# Crystals of space group R-3m: density and Fermi velocity

Using VASP with LDA, we calculated the density and Fermi velocity of 21 crystals of space group R-3m. The table summarises these values.

| crystal | density (g/cm³) | mean Fermi velocity (×10⁵ m/s) |
|---|---|---|
| Au2ICl | 10.457 | 4.611 |
| Hf2CO | 13.746 | 7.499 |
| Al2AsP | 3.956 | 7.182 |
| Fe3Pt | 12.331 | 3.529 |
| MgHfAs2 | 7.483 | 6.472 |
| TaVS2 | 8.796 | 3.253 |
| ZrMoC2 | 7.897 | 5.058 |
| CdSiN2 | 4.776 | 2.558 |
| YHfN2 | 9.946 | 9.088 |
| NbCrN2 | 7.808 | 5.058 |
| TaC | 12.195 | 2.892 |
| NbAlN2 | 6.647 | 4.596 |
| CoPtO2 | 12.034 | 5.737 |
| LaHfN2 | 10.501 | 7.238 |
| ZrTaC2 | 10.598 | 7.178 |
| Hf2C | 13.123 | 4.082 |
| Pt | 21.726 | 3.582 |
| MgHfBi2 | 9.948 | 5.403 |
| NbSe2 | 6.593 | 4.828 |
| MgZrBi2 | 8.407 | 4.896 |
| TiVC2 | 5.608 | 4.254 |

In this table, the Fermi velocity and the density show no clear relation to each other. Although Fe3Pt and Pt share nearly the same Fermi velocity, 3.529 ×10⁵ m/s and 3.582 ×10⁵ m/s, they differ clearly in density, which is 12.331 g/cm³ for Fe3Pt and 21.726 g/cm³ for Pt. Pt has the highest density of the table, 21.726 g/cm³. At the other end is Al2AsP, with 3.956 g/cm³.

We should remember that volumes from LDA tend to be slightly too small, which makes the densities slightly too high.